Calculated electron affinity, minimum direct gap and ionisation energy for single layers

For 8 single layers I computed the electron affinity, minimum direct gap and ionisation energy with PBEsol+D3 in GPAW, and the results are collected in the table below. The geometries used here come from an earlier relaxation with r2SCAN+D3(BJ).

| crystal | electron affinity (eV) | minimum direct gap (eV) | ionisation energy (eV) |
|---|---|---|---|
| MgCl2 | 2.22 | 6.328 | 8.5 |
| SnO | 2.84 | 2.798 | 5.4 |
| ZnCdH4O4 | 1.32 | 2.662 | 4.0 |
| Cd2I3Cl | 3.86 | 2.403 | 6.3 |
| InSe | 4.43 | 1.624 | 6.0 |
| Sn3TeSe8 | 5.03 | 1.097 | 5.5 |
| Sb4Te5Se | 4.43 | 0.846 | 4.9 |
| GeSn2Se6 | 5.28 | 0.436 | 5.7 |

Looking at the minimum direct gap, the extremes are MgCl2 at 6.328 eV and GeSn2Se6 at 0.436 eV. On the whole, a larger minimum direct gap goes along with a smaller electron affinity in this set. One pair that goes against the trend is MgCl2 and ZnCdH4O4. The minimum direct gap is 6.328 eV for MgCl2 and 2.662 eV for ZnCdH4O4, while the electron affinity is 2.22 eV and 1.32 eV, so the electron affinity of MgCl2 is larger despite its larger minimum direct gap. Taking only the 4 crystals that contain selenium, the average minimum direct gap is 1.001 eV, compared with 3.548 eV for those that do not.